Calculated mean nearest-neighbour distance and density of crystals that contain ruthenium

In the table that follows, 9 crystals that contain ruthenium are listed together with their mean nearest-neighbour distance and density. These values were not measured but calculated, with r2SCAN in VASP 6.6.1.

| crystal | structure | mean nearest-neighbour distance (Å) | density (g/cm³) |
|---|---|---|---|
| TaRu | CsCl type | 2.7352 | 14.9 |
| TaRu2 | cubic Laves | 2.6782 | 13.8 |
| TaAlRu2 | Heusler | 2.6640 | 11.7 |
| RuMo | WC type | 2.7294 | 11.2 |
| RuWO4 | P-42_1m | 1.9340 | 8.9 |
| Nb3RuCN2 | I4mm | 2.1506 | 8.5 |
| PdRuSi2 | Pmn2_1 | 2.4117 | 7.8 |
| NbRuO4 | Pmn2_1 | 1.9265 | 6.3 |
| RbScRu2O6 | I-42m | 2.0547 | 6.1 |

In most cases, a crystal with a larger mean nearest-neighbour distance than another also had a higher density. An exception was found in PdRuSi2 and RuWO4. Although the mean nearest-neighbour distance was larger for PdRuSi2 (2.4117 Å) than for RuWO4 (1.9340 Å), the density of PdRuSi2 was lower: 7.8 g/cm³ against 8.9 g/cm³. The values of the mean nearest-neighbour distance spanned the range between NbRuO4, with 1.9265 Å, and TaRu, with 2.7352 Å.